**Crystals with the fluorite structure: lattice parameter a, formation energy and density**

This table covers 6 crystals with the fluorite structure. It gives their lattice parameter a, formation energy and density, calculated with MACE-MPA-0+D3(BJ). The program was MACE 0.3.16. The mean atomic mass is taken directly from the formula.

\begin{tabular}{lrrrr}
\hline
crystal & mean atomic mass (u) & a (Å) & formation energy (eV/atom) & density (g/cm³) \\
\hline
BaH2 & 46 & 6.2455 & -0.580 & 3.8 \\
CeO2 & 57 & 5.4299 & -3.681 & 7.1 \\
ZrO2 & 41 & 5.1304 & -3.531 & 6.1 \\
HfO2 & 70 & 5.0478 & -3.747 & 10.9 \\
TiO2 & 27 & 4.7988 & -3.002 & 4.8 \\
SiO2 & 20 & 4.5485 & -1.952 & 4.2 \\
\hline
\end{tabular}

In this table the ordering by formation energy is the ordering by density read backwards. One element moves down its group in the series TiO2 4.8 g/cm³, ZrO2 6.1 g/cm³, HfO2 10.9 g/cm³. The density increases at every step. The density ranges from 3.8 g/cm³ for BaH2 to 10.9 g/cm³ for HfO2.